### Crystals that contain silicon, with computed formation energy, Debye temperature and Young's modulus

Calculations with PBE in VASP were carried out for 12 crystals that contain silicon, and the resulting formation energy, Debye temperature and Young's modulus are tabulated below.

```
crystal    structure  formation energy (eV/atom)  elastic Debye temperature (K)  Young's modulus (GPa)
SiSn3O8          R-3                       −1.70                            605                    276
SiPbC2         I-42d                        0.62                            512                    259
NiRuSi2         P2_1                       −0.60                            522                    249
SiGe2PbO8         P2                       −1.57                            519                    206
ZrTaSi2         Pmmm                       −0.36                            372                    173
SiGe            R-3m                        0.02                            448                    133
SiGe3          P-4m2                        0.02                            394                    124
TaMoSi2         R-3m                        0.11                            290                    112
Si2Ge3Sn      Pmn2_1                        0.06                            363                    110
Si3As4         P-43m                       −0.01                            360                     95
Mg2SiSnP4        I-4                       −0.38                            381                     79
SiO2          Pna2_1                       −2.81                            502                     62
```

At one end of the range lies SiSn3O8, whose Young's modulus of 276 GPa is the highest in the table. At the other end lies SiO2, with 62 GPa. A tendency can be seen in the table: where the Young's modulus is higher, the Debye temperature is usually higher too. An exception to this is found in ZrTaSi2 and SiO2. The Young's modulus of ZrTaSi2 is higher (173 GPa against 62 GPa), yet its Debye temperature is lower, at 372 K compared with 502 K.